Computed band gaps for crystals of space group I4/mmm that contain oxygen

Using mBJ in VASP, band gaps were calculated for 7 crystals of space group I4/mmm that contain oxygen, and the table gives the results. All structures come from an earlier relaxation with r2SCAN, a different method. Mean atomic masses are taken from the formula and are not results of the calculations.

```
crystal       band gap (eV)  mean atomic mass (u)
Cd2SiO4                 2.7                 45.27
KCuO                    2.1                 39.55
NaCuO                   1.9                 34.18
RbCuO                   2.0                 55.00
Na2La2Si3O10            3.9                 33.41
CsCuO                   1.8                 70.82
Li2La2Si3O10            3.8                 31.53
```

Of the crystals in the table, Na2La2Si3O10 has the largest band gap, 3.9 eV, and CsCuO the smallest band gap, 1.8 eV. Crystals with a higher mean atomic mass mostly have a smaller band gap, though not without exceptions. Cd2SiO4 runs against this: its mean atomic mass is higher than that of NaCuO (45.27 u against 34.18 u), yet its band gap, 2.7 eV, is larger than the 1.9 eV of NaCuO. On average, the band gap is 3.5 eV for the 3 crystals that contain silicon and 1.9 eV for the others.